# Crystals that contain germanium: Drude plasma energy and formation energy

This table gives Drude plasma energy and formation energy for 9 crystals that contain germanium. Calculations done in Quantum ESPRESSO 7.5 at the PBEsol level. The mean atomic mass column comes from the formula, not from the calculations.

```
crystal   structure  Drude plasma energy (eV)  mean atomic mass (u)  formation energy (eV/atom)
Pt2SiGe        P4mm                       4.6                 122.7                      -0.531
TaRuGe       P4/nmm                       4.3                 118.2                      -0.331
IrRuSiGe       P4mm                       5.8                  98.5                      -0.366
TaSiGe         I4mm                       5.7                  93.9                      -0.370
TiTaGe2        Pmmm                       5.6                  93.5                      -0.263
Nb2Ge     CdI2 type                       5.4                  86.1                      -0.030
RuSiGe       P4/nmm                       3.4                  67.3                      -0.352
Ni2SiGe        Pmm2                       5.3                  54.5                      -0.386
VSiGe          I4mm                       4.7                  50.6                      -0.345
```

Drude plasma energy runs from 3.4 eV for RuSiGe up to 5.8 eV for IrRuSiGe. Checked mean atomic mass against Drude plasma energy. No clear relation in this set. 3 crystals contain ruthenium. Their mean Drude plasma energy is 4.5 eV. The others average 5.2 eV.